This table collects MACE-MPA-0 results for the density and volume per atom of 14 crystals that contain scandium. I performed the calculations with MACE 0.3.16. The column of mean atomic masses reflects only the composition given by each formula, not the calculations.

| crystal | mean atomic mass (u) | density (g/cm³) | volume per atom (Å³) |
|---|---|---|---|
| Sr4ScNbS8 (C2/m) | 53.2 | 3.429 | 25.765 |
| ScHf2Nb (Pmm2) | 123.7 | 9.619 | 21.357 |
| ScAl2As3 (P-6m2) | 53.9 | 4.691 | 19.096 |
| ScZnAu6 (Cmmm) | 161.5 | 15.097 | 17.766 |
| ScNbGe2O6 (Amm2) | 37.9 | 4.400 | 14.308 |
| Sc3GaN4 (Pmm2) | 32.6 | 4.192 | 12.903 |
| ScAlBi2O6 (P4/mmm) | 58.6 | 7.872 | 12.358 |
| Sc2O3 (Ia-3) | 27.6 | 3.758 | 12.189 |
| ScGa2In3N6 (C2/m) | 51.1 | 7.277 | 11.654 |
| KScTi2O6 (P4/mmm) | 27.6 | 3.957 | 11.574 |
| Sc3AlN4 (I4/mmm) | 27.2 | 4.195 | 10.780 |
| ScAl4BN6 (P3m1) | 20.6 | 3.259 | 10.519 |
| LuScAl2O6 (Fm-3m) | 37.0 | 6.335 | 9.696 |
| ScAlO3 (C2/c) | 24.0 | 4.127 | 9.652 |

At the upper end of the volume per atom values lies Sr4ScNbS8 with 25.765 Å³. At the lower end lies ScAlO3 with 9.652 Å³. As a rule, though not without exceptions, the crystals with a larger volume per atom are also those whose mean atomic mass is higher. An exception: Sr4ScNbS8 has a larger volume per atom than ScZnAu6 (25.765 Å³ against 17.766 Å³), yet its mean atomic mass of 53.2 u is lower than the 161.5 u of ScZnAu6. Sc3GaN4 and ScGa2In3N6 form a further counterexample. Here Sc3GaN4 has the larger volume per atom, 12.903 Å³ compared with 11.654 Å³ for ScGa2In3N6, whereas its mean atomic mass, 32.6 u, is lower than the 51.1 u found for ScGa2In3N6. Among the crystals, 3 contain niobium. Their mean volume per atom is 20.477 Å³, compared with 12.562 Å³ for the others.